### Crystals that contain oxygen: density and volume per atom

Below are density and volume per atom for 11 crystals that contain oxygen. The values come from PBE calculations run in VASP. Mean atomic mass is a property of the formula, not a result of these runs.

```
crystal  structure  mean atomic mass (u)  density (g/cm³)  volume per atom (Å³)
Si2O        I4/mmm                  24.1             2.52                 15.82
CaO       P6_3/mmc                  28.0             2.78                 16.77
In3SbO4      P-43m                  66.3             3.37                 32.70
Al2O3        P-4m2                  20.4             3.58                  9.45
Al3TeO4      Pm-3m                  34.1             3.93                 14.40
GaGeO4       P-6m2                  34.4             4.75                 12.03
Be2Cd2O       Fmmm                  51.8             5.12                 16.78
Zn5O        P4/mmm                  57.1             5.37                 17.67
Zn2SnO3        P-3                  49.6             5.93                 13.88
Nb2Si2O      P-3m1                  51.6             5.98                 14.33
In2GeO       P-3m1                  79.6             6.10                 21.67
```

Of all entries, In3SbO4 shows the largest volume per atom (32.70 Å³) and Al2O3 the smallest (9.45 Å³). Crystals with a larger volume per atom mostly have a higher mean atomic mass as well. The tendency does not always hold. For Si2O, the volume per atom is larger than for GaGeO4 (15.82 Å³ against 12.03 Å³), and still its mean atomic mass is lower (24.1 u against 34.4 u). With volume per atom values of 16.77 Å³ and 16.78 Å³, CaO and Be2Cd2O are almost alike. In mean atomic mass they are not: 28.0 u against 51.8 u.